Below you will find 11 crystals of space group R-3m, each with its volume per atom and density of states near the Fermi level. These numbers were calculated, not measured: the method is PBEsol, and the program is VASP.

| crystal | volume per atom (Å³) | DOS within 0.2 eV of the Fermi level (states/eV per atom) |
|---|---|---|
| LiMoN2 | 9.457 | 0.51 |
| Nb2CN | 10.827 | 0.32 |
| AlFe6Si | 10.934 | 0.92 |
| Fe2Ni3S2 | 12.629 | 1.08 |
| Cu5Ir | 12.856 | 0.62 |
| CoCuSi4 | 13.367 | 0.28 |
| Ir4SiGe | 15.146 | 0.87 |
| Al4CoRu | 15.540 | 0.50 |
| La2Au4HgGe | 21.924 | 0.44 |
| Zn6Sb3As | 23.106 | 0.27 |
| CeZr | 23.879 | 2.33 |

The volume per atom runs from 9.457 Å³ for LiMoN2 up to 23.879 Å³ for CeZr. In this table, the density of states near the Fermi level and the volume per atom are not related in any clear way.